**Crystals of four elements: formation energy, Young's modulus and bulk modulus**

This section reports the formation energy, Young's modulus and bulk modulus of 7 crystals of four elements. The values were computed at the PBEsol+D3(BJ)-ATM level using the unnamed code. These calculations say nothing about whether every crystal listed can be made. Some of the crystals exist only on paper.

```
crystal	structure	formation energy (eV/atom)	Young's modulus (GPa)	bulk modulus (GPa)
Ga2In2SbP3	Cmm2	-0.141	88.22	70.02
Ga3InSbP3	R3m	-0.186	99.87	74.06
GaIn3SbP3	R3m	-0.107	80.16	66.90
WMoSe2S2	P-6m2	-0.860	134.20	72.71
AlGaIn2S6	P-6m2	-0.755	81.49	88.20
KLaHf2O6	P4/mmm	-3.361	245.86	180.54
AlGaIn2O6	P-6m2	-2.107	221.17	197.94
```

The bulk modulus ranges from 66.90 GPa for GaIn3SbP3 to 197.94 GPa for AlGaIn2O6. A higher formation energy usually goes together with a lower bulk modulus in this table. Ga3InSbP3 and WMoSe2S2 run against this tendency. Ga3InSbP3 has the higher formation energy (-0.186 eV/atom against -0.860 eV/atom), yet its bulk modulus is higher (74.06 GPa against 72.71 GPa). Averaged over the 3 crystals that contain phosphorus, the bulk modulus is 70.33 GPa. The remaining crystals average 134.85 GPa.